Calculated values of the minimum direct gap, mean nearest-neighbour distance and density follow for 7 crystals that contain niobium. The method is rev-vdW-DF2, and the program is CP2K. The column of mean atomic mass is derived from the formula and is not a result of the calculations.

| crystal | mean atomic mass (u) | minimum direct gap (eV) | mean nearest-neighbour distance (Å) | density (g/cm³) |
|---|---|---|---|---|
| NaNbS2 (P6_3/mmc) | 45 | 1.4 | 2.59 | 4.1 |
| NbReSe2S2 (Cm) | 84 | 1.2 | 2.46 | 7.0 |
| NbCl3O (P-42_1m) | 43 | 2.8 | 2.16 | 3.1 |
| TaNbAg2O6 (R3) | 59 | 1.9 | 2.03 | 7.9 |
| LiNbO3 (R-3c) | 30 | 2.6 | 2.00 | 4.5 |
| Nb2O5 (Cmcm) | 38 | 2.7 | 1.88 | 4.4 |
| Nb2O5 (Pmmn) | 38 | 2.8 | 1.87 | 4.4 |

A higher mean atomic mass generally goes with a larger mean nearest-neighbour distance. Compare Nb2O5 (Pmmn) with LiNbO3: the mean atomic mass is 38 u and 30 u, so Nb2O5 (Pmmn) has the higher mean atomic mass. The mean nearest-neighbour distance of Nb2O5 (Pmmn) (1.87 Å) is nevertheless smaller than that of LiNbO3 (2.00 Å).